# Calculated formation energy, density and volume per atom of crystals that contain copper

The table below lists the formation energy, density and volume per atom of 12 crystals that contain copper, calculated with SevenNet-0 in SevenNet. The mean atomic mass is not a product of the calculations. It is fixed by the chemical formula.

\begin{tabular}{lrrrrr}
\hline
crystal & structure & mean atomic mass (u) & formation energy (eV/atom) & density (g/cm³) & volume per atom (Å³) \\
\hline
CuAu5Sn6 & P-3m1 & 146.72 & -0.1708 & 10.6 & 23.06 \\
CuSe & P4\_2/mmc & 71.26 & -0.0499 & 5.5 & 21.71 \\
AlGaCu2S4 & P-3m1 & 44.00 & -0.5272 & 3.8 & 19.38 \\
Mg2CdCu3P4 & P-42m & 47.56 & -0.1630 & 4.4 & 18.13 \\
Cr2CuS4 & P2/m & 42.25 & -0.5463 & 4.1 & 16.91 \\
CuBiO2 & Pma2 & 76.13 & -0.7784 & 7.5 & 16.86 \\
ZnCd2CuO4 & Pm & 52.22 & -0.9472 & 6.1 & 14.29 \\
Al5NiCu2Rh2 & C2/m & 52.65 & -0.6327 & 6.2 & 14.15 \\
Ti2Cu3 & P4/nmm & 57.27 & -0.1467 & 6.9 & 13.82 \\
Al3NiCuIr & Cmcm & 65.90 & -0.5629 & 8.1 & 13.51 \\
CuAsF4 & R-3m & 35.74 & -1.4950 & 4.7 & 12.52 \\
NiCu & P4/nmm & 61.12 & 0.0129 & 8.9 & 11.38 \\
\hline
\end{tabular}

The highest density in the table belongs to CuAu5Sn6, at 10.6 g/cm³. The lowest belongs to AlGaCu2S4, at 3.8 g/cm³. On the whole, the mean atomic mass is higher where the density is higher, though the tendency is not strict. Ti2Cu3 and CuSe run against this tendency. Ti2Cu3 has the higher density of the two (6.9 g/cm³ against 5.5 g/cm³), yet its mean atomic mass is lower (57.27 u against 71.26 u). Although the atoms of CuSe are heavier, it is the less dense of the two because they occupy more room: the volume per atom is 21.71 Å³ for CuSe against 13.82 Å³ for Ti2Cu3. The same departure is seen for CuAsF4 relative to AlGaCu2S4. Although CuAsF4 has the higher density (4.7 g/cm³ against 3.8 g/cm³ for AlGaCu2S4), its mean atomic mass, 35.74 u, is lower than that of AlGaCu2S4, which is 44.00 u. The volume per atom of AlGaCu2S4 is 19.38 Å³, whereas that of CuAsF4 is 12.52 Å³. This difference accounts for AlGaCu2S4 being the less dense crystal, even though its atoms are heavier.